## Films with (010) faces that contain phosphorus: electron affinity and minimum direct gap

This table covers 12 films with (010) faces that contain phosphorus. Its columns hold the electron affinity and minimum direct gap, which we obtain from HSE06@PBE calculations in GPAW. The calculations start from crystal structures that PBEsol has already relaxed.

```
crystal          crystal structure    film  electron affinity (eV)  minimum direct gap (eV)
Ag3SnP7(010)                P2_1/m  16.5 Å                    4.84                      0.6
Ga4Sb2AsP(010)                  Cm   6.2 Å                    4.60                      0.9
AlGa2As2P(010)                Imm2  11.9 Å                    3.96                      2.1
Ga5InP6(010)                    Cm  17.5 Å                    4.05                      2.2
AlGaInP3(010)                   Cm   7.9 Å                    3.84                      2.3
Ge2PNO(010)                     Cc   6.2 Å                    4.02                      2.3
AlGa2In2P5(010)                 Cm   7.9 Å                    3.80                      2.3
AlGa5P6(010)                    Cm  17.3 Å                    4.11                      2.3
Al2GaP3(010)                  Imm2  17.4 Å                    4.17                      2.4
Ga5As3P2(010)                   Cm   3.9 Å                    3.42                      2.5
Al3SbAsP(010)                   Cm   4.1 Å                    3.43                      2.6
AlGaPN(010)                     Cm   3.5 Å                    2.80                      3.7
```

Where the electron affinity is larger, the minimum direct gap tends to be smaller. Al2GaP3(010) and AlGa2As2P(010) break the tendency. The electron affinity is larger for Al2GaP3(010) (4.17 eV, against 3.96 eV), while the minimum direct gap is larger for Al2GaP3(010) (2.4 eV, against 2.1 eV).